Crystals of space group Pmma: density, bulk modulus and volume per atom

We calculated the density, bulk modulus and volume per atom of 12 crystals of space group Pmma. The method was SevenNet-0, and the program was SevenNet 0.13.0. The mean atomic mass is given for reference. It is obtained from the formula, not from the calculations.

```
crystal    density (g/cm³)  bulk modulus (GPa)  mean atomic mass (u)  volume per atom (Å³)
Y2MgAlIr2             8.72               109.9                 102.3                19.465
CoNiSn2               8.50               119.3                  88.8                17.346
TaNbCo4              11.05               205.4                  84.9                12.763
HfTaSi4               8.29               156.2                  78.6                15.750
AlCuPd2               8.98               157.6                  75.8                14.022
TaNbSi4               7.10               164.3                  64.4                15.050
ZrTaSi4               6.67               155.1                  64.1                15.944
TiNbCo4               8.30               186.9                  62.8                12.547
VNiMo2Si2             7.31               201.9                  59.6                13.551
ZnCdSnO4              6.38               132.4                  51.5                13.411
SiGe                  3.82                68.5                  50.4                21.864
LaScAl4               3.95                76.7                  48.6                20.445
```

The mean atomic mass generally increases with the density. This holds for most, though not necessarily all, of the crystals. TaNbCo4 and Y2MgAlIr2 run against this trend. TaNbCo4 has the higher density (11.05 g/cm³ against 8.72 g/cm³). Yet its mean atomic mass is lower, at 84.9 u against 102.3 u. The volume per atom is 19.465 Å³ in Y2MgAlIr2 and 12.763 Å³ in TaNbCo4. This explains why Y2MgAlIr2 is the less dense of the two despite its heavier atoms. Density is the ratio of mean atomic mass to volume per atom, and the volume term dominates here. The density of TaNbCo4 is the highest in this set, at 11.05 g/cm³. At the other end, SiGe has a density of 3.82 g/cm³. Splitting the table helps here. The 3 crystals that contain cobalt average 9.28 g/cm³ in density, and the rest average 6.80 g/cm³.